# Table of Young's modulus, extinction coefficient at 589 nm and elastic constant C11 for crystals that contain silicon

The data set covers 8 crystals that contain silicon. For each of them the table gives the Young's modulus, extinction coefficient at 589 nm and elastic constant C11, calculated with r2SCAN in VASP 6.6.1.

```
crystal               Young's modulus (GPa)  extinction coefficient at 589 nm  C11 (GPa)
SiO2 (P3_221)                          96.0                              0.00         86
CdSiAs2 (I-42d)                        89.3                              0.42        105
MgSiAs2 (I-42d)                        84.1                              0.01        107
Mg2Si (antifluorite)                  120.4                              0.03        130
MgSiP2 (I-42d)                         99.4                              0.00        131
Nb3Si (Pm-3n)                         196.9                              3.57        321
WSi2 (P6_222)                         401.9                              2.24        464
SiC (P3m1)                            430.4                              0.00        518
```

Across this table, the elastic constant C11 shows no clear dependence on the extinction coefficient at 589 nm.